Calculated values of maximum zone-centre phonon frequency without LO shift, transverse speed of sound and Young's modulus follow for 10 crystals of four elements. Method: PET-OMat-S. Program: UPET 0.3.1.

| crystal | structure | max. phonon at Γ, no LO shift (cm⁻¹) | transverse speed of sound (km/s) | Young's modulus (GPa) |
|---|---|---|---|---|
| CsRbSnI6 | F-43m | 149.92 | 0.96 | 10.4 |
| ZnCdHg4S6 | Cm | 281.14 | 1.72 | 50.4 |
| Mn2NiAuSb2 | R3m | 222.70 | 1.83 | 77.6 |
| MgZn2Cd2S5 | R3m | 371.70 | 2.41 | 59.7 |
| Li2FeCoAs2 | P-4m2 | 339.14 | 2.62 | 91.8 |
| HfTiRu4Si4 | P4/mmm | 508.55 | 2.71 | 159.7 |
| HfTaAlC | P-3m1 | 640.06 | 3.12 | 254.4 |
| AlGa2In2P5 | I-4m2 | 425.07 | 3.13 | 98.5 |
| NbWAs2P2 | Cm | 357.04 | 3.32 | 219.4 |
| Hf3Ti2WN6 | Pm | 599.75 | 3.39 | 342.1 |

The maximum zone-centre phonon frequency without LO shift ranges from 149.92 cm⁻¹ for CsRbSnI6 to 640.06 cm⁻¹ for HfTaAlC. In most cases, a higher maximum zone-centre phonon frequency without LO shift goes with a higher Young's modulus. An exception: MgZn2Cd2S5 has a higher maximum zone-centre phonon frequency without LO shift than Li2FeCoAs2 (371.70 cm⁻¹, 339.14 cm⁻¹), but a lower Young's modulus (59.7 GPa, 91.8 GPa). Grouped by whether they contain hafnium: mean maximum zone-centre phonon frequency without LO shift is 582.79 cm⁻¹ for the 3 that do and 306.67 cm⁻¹ for those that do not.